Computed work function and density of states near the Fermi level for a set of films that contain palladium

Each row gives the work function and density of states near the Fermi level of one of 8 films that contain palladium, as calculated with PBEsol in VASP.

```
crystal        crystal structure                    film  work function (eV)  DOS within 0.2 eV of the Fermi level (states/eV per atom)
AuPd2(001)                  Cmcm                   4.0 Å                 5.3                                                      1.349
Pd3Ir(010)                P2_1/m                   5.8 Å                 5.3                                                      1.894
Ni3Pd(110)                     –  8 Å, Pd at the surface                 5.2                                                      1.744
CoNiPd(110)                 I4mm                   3.7 Å                 5.0                                                      1.381
PdPtSi2(010)              Pmc2_1                  18.0 Å                 4.8                                                      0.423
InPd3(100)                I4/mmm                   6.1 Å                 4.8                                                      0.755
NiPdSiGe(001)             P2_1/m                  12.0 Å                 4.6                                                      0.389
LiPd(110)              CsCl type                  10.4 Å                 4.0                                                      0.368
```

Density of states near the Fermi level and work function tend to rise together in this table. Ni3Pd(110) goes against this: its density of states near the Fermi level is higher than that of AuPd2(001) (1.744 states/eV per atom against 1.349 states/eV per atom), yet its work function is smaller (5.2 eV against 5.3 eV).